**Calculated volume per atom, density and band gap for crystals that contain nitrogen**

The numbers below are calculated, not measured. They give volume per atom, density and band gap for 10 crystals that contain nitrogen, from r2SCAN+D3(BJ) runs in VASP 6.6.1. The mean atomic mass isn't a calculated result. It follows from the formula.

```
crystal,volume per atom (Å³),density (g/cm³),band gap (eV),mean atomic mass (u)
NbNCl (Pmn2_1),18.6,4.25,0.00,47
CuSiH12N2O6 (P-1),6.6,2.60,1.50,10
H5C5N3O (P-1),9.1,1.60,2.46,9
AlBN2 (P-4m2),8.0,3.41,3.63,16
MoN (P6_3mc),10.0,9.15,0.00,55
In2As3P4N3 (P3m1),28.0,3.07,0.00,52
MgSiN2 (Pna2_1),10.5,3.19,4.91,20
AlBPN (I2_12_12_1),11.1,3.09,0.97,21
AlN (rock salt),8.1,4.19,5.67,20
B3SbN4 (Imm2),13.1,3.32,0.00,26
```

- Volume per atom and mean atomic mass tend to go together. Where the volume per atom is larger, the mean atomic mass is usually higher too.
- It doesn't hold for every pair. B3SbN4 has a volume per atom of 13.1 Å³ and MoN one of 10.0 Å³. Still, the mean atomic mass of B3SbN4 (26 u) is lower than that of MoN (55 u).
- CuSiH12N2O6 has the smallest volume per atom here, 6.6 Å³. At the other end is In2As3P4N3, with 28.0 Å³.